Volume per atom and band gap in a set of crystals of space group R-3c that contain oxygen

We calculated the volume per atom and band gap of 12 crystals of space group R-3c that contain oxygen with PBEsol, using the unnamed code. The table shows the results.

| crystal | volume per atom (Å³) | band gap (eV) |
|---|---|---|
| AlBO3 | 7.94 | 5.80 |
| LaMnO3 | 11.54 | 0.00 |
| Ti2O3 | 10.17 | 0.00 |
| LaNiO3 | 10.93 | 0.00 |
| TiHgO3 | 11.31 | 1.46 |
| TaAgO3 | 11.95 | 1.77 |
| Si3O | 12.50 | 0.00 |
| LiNbO3 | 10.58 | 2.56 |
| Ga2O3 | 9.71 | 2.70 |
| In2O3 | 12.75 | 1.12 |
| Fe2O3 | 8.40 | 0.00 |
| LaGaO3 | 11.69 | 3.70 |

In this table, the volume per atom and the band gap show no clear relation. Although LaMnO3 and LaGaO3 are close in volume per atom (11.54 Å³ against 11.69 Å³), their band gaps are clearly apart: 0.00 eV for LaMnO3 and 3.70 eV for LaGaO3. The volume per atom ranges from 7.94 Å³ for AlBO3 to 12.75 Å³ for In2O3. With PBEsol, calculated band gaps usually fall below the measured values.